## Crystals of space group Cmc2_1: calculated volume per atom and density

Calculations with PBEsol, run in GPAW 26.7.0, gave the volume per atom and density of 12 crystals of space group Cmc2_1, which are listed in the table. Unlike the other columns, the mean atomic mass did not come from the calculations. It followed directly from the formula.

| crystal | mean atomic mass (u) | volume per atom (Å³) | density (g/cm³) |
|---|---|---|---|
| Ba2PbBi2 | 179.96 | 39.771 | 7.514 |
| Ag2SnTe3 | 119.54 | 32.226 | 6.160 |
| Ag2GeTe3 | 111.86 | 30.149 | 6.161 |
| Ag2SiTe3 | 104.44 | 29.269 | 5.925 |
| Ba2YInSe5 | 97.03 | 29.009 | 5.554 |
| ZrGeTe4 | 112.38 | 28.455 | 6.558 |
| Ga4SbAs3 | 78.18 | 24.320 | 5.338 |
| MnSe | 66.95 | 23.099 | 4.813 |
| Al2GaP3 | 36.10 | 20.557 | 2.916 |
| GaB2P3 | 30.71 | 14.221 | 3.586 |
| MnO | 35.47 | 12.191 | 4.831 |
| Mg3Ti2O7 | 23.39 | 10.087 | 3.850 |

- Crystals with a larger volume per atom mostly had a higher mean atomic mass as well.
- Ag2SiTe3 did not follow this tendency. Its volume per atom was larger than that of ZrGeTe4 (29.269 Å³ against 28.455 Å³), yet its mean atomic mass was lower, at 104.44 u against 112.38 u.
- For Ag2SiTe3 29.269 Å³, Ag2GeTe3 30.149 Å³, Ag2SnTe3 32.226 Å³, which differed only in one element taken from further down the same group, the volume per atom rose at each step.
- The 4 crystals that contain tellurium had a mean volume per atom of 30.025 Å³, against 21.657 Å³ for the remaining crystals.
- Of the crystals in the table, Ba2PbBi2 had the largest volume per atom, at 39.771 Å³, and Mg3Ti2O7 the smallest volume per atom, at 10.087 Å³.